# Computed Fermi velocity and transverse speed of sound for a set of crystals with the rock-salt structure

The following table holds results for 14 crystals with the rock-salt structure, namely their Fermi velocity and transverse speed of sound. These were computed with PBEsol in VASP. The mean atomic mass follows from the formula of each crystal, so it is known before any calculation is run.

| crystal | mean atomic mass (u) | mean Fermi velocity (×10⁵ m/s) | transverse speed of sound (km/s) |
|---|---|---|---|
| SiGe | 50.4 | 13.89 | 2.45 |
| LaBi | 173.9 | 5.29 | 1.86 |
| MnTe | 91.3 | 5.22 | 2.17 |
| MnSe | 67.0 | 5.64 | 2.46 |
| CuSe | 71.3 | 8.58 | 2.22 |
| TaB | 95.9 | 6.30 | 3.59 |
| AlP | 29.0 | 6.64 | 3.99 |
| ZrB | 51.0 | 6.47 | 3.84 |
| TiP | 39.4 | 5.24 | 4.50 |
| MnS | 43.5 | 5.74 | 3.13 |
| ZrP | 61.1 | 8.20 | 3.76 |
| LaO | 77.5 | 7.19 | 3.01 |
| ZrGe | 81.9 | 4.68 | 2.71 |
| GdBi | 183.1 | 4.27 | 1.79 |

In this table, a higher transverse speed of sound mostly goes along with a lower mean atomic mass. One exception is TaB compared with SiGe: its transverse speed of sound is higher, 3.59 km/s against 2.45 km/s, but its mean atomic mass of 95.9 u is higher than the 50.4 u of SiGe. The transverse speed of sound decreases at each step of the series MnS 3.13 km/s, MnSe 2.46 km/s, MnTe 2.17 km/s. In this series, one element moves down a group while the rest stay the same. If only the 3 crystals that contain phosphorus are considered, the mean transverse speed of sound is 4.08 km/s. The remaining crystals give a mean of 2.66 km/s.